## Crystals that contain tungsten: volumes per atom

Below are calculated values of the volumes per atom for 10 crystals that contain tungsten. The method throughout was PET-OMAD-S, run in UPET 0.3.1. The mean atomic mass given in the table is simply taken from the formula of each crystal.

| crystal | structure | mean atomic mass (u) | volume per atom (Å³) |
|---|---|---|---|
| W6C5 | C2/m | 105.7 | 10.745 |
| TiWC | I-4m2 | 81.2 | 12.572 |
| Hf2WSiC4 | P3m1 | 77.1 | 13.536 |
| CsW2S6 | Fd-3m | 77.0 | 26.730 |
| NbWAsP3 | Cm | 74.1 | 15.556 |
| Ti2WSi2Ge4 | C2 | 69.6 | 14.666 |
| WMoS6 | P4/mmm | 59.0 | 24.925 |
| WMoO5 | Cmcm | 51.4 | 17.491 |
| BaMgWMoO8 | I-4 | 47.5 | 13.680 |
| WSiO4 | I4_1md | 46.0 | 9.466 |

No obvious pattern links the volume per atom of these crystals to their mean atomic mass. The 3 crystals that contain carbon have a mean volume per atom of 12.284 Å³, against 17.502 Å³ for the others.

It should be kept in mind that calculations of this sort leave open whether all these crystals can be made, and that some are only hypothetical.